This section collects density, elastic constant C33 and lattice parameter c for 7 crystals with the wurtzite structure. The values are results of PET-OMat-S+D3(BJ) calculations carried out with UPET.

| crystal | density (g/cm³) | C33 (GPa) | c (Å) |
|---|---|---|---|
| HgTe | 7.75 | 70.75 | 7.5887 |
| InSb | 5.59 | 80.39 | 7.5862 |
| InAs | 5.51 | 105.92 | 7.0915 |
| InP | 4.74 | 129.10 | 6.8238 |
| InN | 6.79 | 205.09 | 5.7517 |
| MgO | 2.82 | 110.57 | 5.0391 |
| AlN | 3.27 | 369.04 | 4.9718 |

Among these crystals, HgTe has the highest density (7.75 g/cm³), while MgO has the lowest (2.82 g/cm³). The lattice parameter c and the density tend to rise together: a larger lattice parameter c usually comes with a higher density. Against this trend, InAs has a larger lattice parameter c than InN (7.0915 Å versus 5.7517 Å), and still the density of InAs is lower: 5.51 g/cm³ against 6.79 g/cm³. Along the series InN 6.79 g/cm³, InP 4.74 g/cm³, InAs 5.51 g/cm³, InSb 5.59 g/cm³, the steps down the group do not all shift the density the same way. HgTe and InSb have nearly the same lattice parameter c (7.5887 Å and 7.5862 Å), but their density differs clearly: 7.75 g/cm³ against 5.59 g/cm³.